# The formation energy, mean nearest-neighbour distance, density of states near the Fermi level and density of crystals that contain molybdenum as calculated

Listed here are the formation energy, mean nearest-neighbour distance, density of states near the Fermi level and density of 13 crystals that contain molybdenum, each value calculated with r2SCAN+rVV10 in VASP 6.6.1.

| crystal | structure | formation energy (eV/atom) | mean nearest-neighbour distance (Å) | DOS within 0.2 eV of the Fermi level (states/eV per atom) | density (g/cm³) |
|---|---|---|---|---|---|
| Mo3C2 | P4/mbm | 0.2258 | 2.244 | 0.61 | 9.453 |
| NiMo | WC type | 0.2134 | 2.630 | 0.91 | 9.786 |
| NbRuMo2 | P4/mmm | 0.0643 | 2.730 | 1.00 | 10.225 |
| Al2Mo3 | P4/mbm | 0.0006 | 2.525 | 0.74 | 7.512 |
| PtMoTe4 | P-6m2 | -0.1655 | 2.722 | 0.44 | 8.519 |
| PtMoTe4 | C2/m | -0.1706 | 2.710 | 0.45 | 8.546 |
| MoN | rock salt | -0.1862 | 2.160 | 0.82 | 9.061 |
| TaMoTe4 | P2/m | -0.2533 | 2.756 | 0.52 | 8.121 |
| Mo2Si3Ge | Amm2 | -0.3760 | 2.598 | 0.07 | 7.020 |
| Mo3B2 | P4/mbm | -0.4067 | 2.192 | 0.46 | 9.064 |
| PtMoS4 | C2/m | -0.4855 | 2.406 | 0.50 | 6.164 |
| NbMoSe4 | Cm | -0.8612 | 2.550 | 0.51 | 6.578 |
| NbMoS4 | P-6m2 | -1.1254 | 2.444 | 0.42 | 4.646 |

Of the crystals listed, NbRuMo2 has the highest density (10.225 g/cm³) and NbMoS4 the lowest density (4.646 g/cm³). Where the density is higher, the formation energy tends to be higher too. One deviation concerns Mo3B2 and Al2Mo3: with 9.064 g/cm³ against 7.512 g/cm³, Mo3B2 has the higher density, yet its formation energy, -0.4067 eV/atom, is lower than the 0.0006 eV/atom of Al2Mo3.